For 11 crystals of four elements, the effective hole mass, minimum direct gap and formation energy given here were computed at the PBE level using Quantum ESPRESSO 7.5.

```
crystal      structure  hole mass (mₑ)  minimum direct gap (eV)  formation energy (eV/atom)
Al3Ga2As2P3        R3m             0.2                    1.196                       -0.50
Al2GaAsP2           Cm             0.3                    1.573                       -0.51
Sc2Ga2InN5        R-3m             0.7                    1.455                       -0.68
Y2GaInN4         I-4m2             0.9                    1.540                       -0.71
Ba2TaBiSe6       Fm-3m             0.5                    0.651                       -1.01
K2ZrWCl6         P-3m1             0.3                    0.527                       -1.31
KLaTeS             R3m             0.6                    2.220                       -1.69
ZrTiPb2O6         Imm2             0.5                    2.835                       -2.36
TaNbAl2O8         C2/m             1.7                    1.631                       -2.80
CaSc2ZrO6           R3             2.3                    4.385                       -3.40
LaLu2ScO6         P3m1             1.4                    3.854                       -3.43
```

The highest formation energy in the table belongs to Al3Ga2As2P3 (-0.50 eV/atom), and the lowest to LaLu2ScO6 (-3.43 eV/atom). Crystals with a higher formation energy tend to have a smaller minimum direct gap, although the trend is not without exceptions. Al2GaAsP2 and K2ZrWCl6 run counter to this tendency. Al2GaAsP2 has the higher formation energy of the two, -0.51 eV/atom against -1.31 eV/atom, but a larger minimum direct gap, 1.573 eV against 0.527 eV. A further exception is Sc2Ga2InN5 compared with Ba2TaBiSe6: the formation energy of Sc2Ga2InN5 is higher (-0.68 eV/atom against -1.01 eV/atom), yet its minimum direct gap is larger (1.455 eV against 0.651 eV). Averaged over the 4 crystals that contain oxygen, the formation energy is -3.00 eV/atom. The remaining crystals average -0.92 eV/atom.